### Summary of density, bulk modulus, shear modulus and mean nearest-neighbour distance for crystals that contain silicon

For 7 crystals that contain silicon, the density, bulk modulus, shear modulus and mean nearest-neighbour distance were calculated with PET-OMat-S, using UPET 0.3.1, and are summarised in the table.

```
crystal             density (g/cm³)  bulk modulus (GPa)  shear modulus (GPa)  mean nearest-neighbour distance (Å)
WSiGe (P4/nmm)                 10.8                 177                  129                                2.616
Mo10Si3Ge3 (Fmm2)               8.8                 216                  105                                2.542
Fe6SiGe2Sn3 (P3m1)              7.5                 106                   59                                2.498
Co3MoSi3Ge (R3)                 7.1                 171                   80                                2.342
CoIrRuSi6 (I4mm)                6.6                 162                   38                                2.386
Si5Ge7 (Cm)                     4.0                  70                   51                                2.403
Si9Ge2Sn (Cm)                   3.3                  76                   51                                2.392
```

The shear modulus and the density tend to rise together, with a higher shear modulus usually accompanied by a higher density. An exception is seen for Si9Ge2Sn and CoIrRuSi6: Si9Ge2Sn has the higher shear modulus of the two (51 GPa against 38 GPa), yet its density is lower (3.3 g/cm³ against 6.6 g/cm³). The shear modulus is highest for WSiGe, with 129 GPa, and lowest for CoIrRuSi6, with 38 GPa.